Calculated density of states near the Fermi level and basal-plane Drude plasma energy for crystals of two elements

I ran PBEsol calculations in FLEUR for 7 crystals of two elements, and the table collects the resulting density of states near the Fermi level and basal-plane Drude plasma energy. The atomic positions and cells had been relaxed with r2SCAN before I ran these calculations.

| crystal | structure | DOS within 0.2 eV of the Fermi level (states/eV per atom) | basal-plane Drude plasma energy (eV) |
|---|---|---|---|
| PdPt | P4/mmm | 1.914 | 7.8 |
| PtRu | WC type | 1.395 | 6.8 |
| RhRu | WC type | 1.097 | 7.8 |
| IrRu | WC type | 0.890 | 8.1 |
| AgPd | WC type | 0.488 | 6.5 |
| CuAg | WC type | 0.314 | 8.5 |
| CdPt | P4/mmm | 0.273 | 6.5 |

Splitting the table in two, I get a mean basal-plane Drude plasma energy of 7.0 eV for the 3 crystals that contain platinum and of 7.7 eV for the rest. Knowing the basal-plane Drude plasma energy of a crystal in this table does not help much in guessing its density of states near the Fermi level.